This table gives calculated effective electron mass, lattice parameter a and density for 8 crystals of space group P3 that contain oxygen. The calculations used PBEsol and were run in GPAW.

| crystal | electron mass (mₑ) | a (Å) | density (g/cm³) |
|---|---|---|---|
| Si2GeSnO8 | 0.618 | 5.19 | 2.909 |
| TiSi2SnO8 | 2.610 | 5.33 | 2.508 |
| Si3GeO8 | 0.637 | 5.07 | 2.415 |
| SiSn3O8 | 0.477 | 5.47 | 3.318 |
| KNaTeO3 | 1.345 | 6.02 | 3.811 |
| HfSi2CO8 | 0.648 | 4.83 | 3.433 |
| HfSi2PbO8 | 1.227 | 5.52 | 3.746 |
| Ba3Si6N4O9 | 0.429 | 7.28 | 4.175 |

By lattice parameter a, Ba3Si6N4O9 comes out on top with 7.28 Å and HfSi2CO8 at the bottom with 4.83 Å. Ordering the crystals by rising lattice parameter a puts them roughly in order of rising density too. The tendency does not hold for TiSi2SnO8 and HfSi2CO8. With 5.33 Å, TiSi2SnO8 has a larger lattice parameter a than HfSi2CO8 (4.83 Å), while its density, 2.508 g/cm³, is lower than that of HfSi2CO8 (3.433 g/cm³).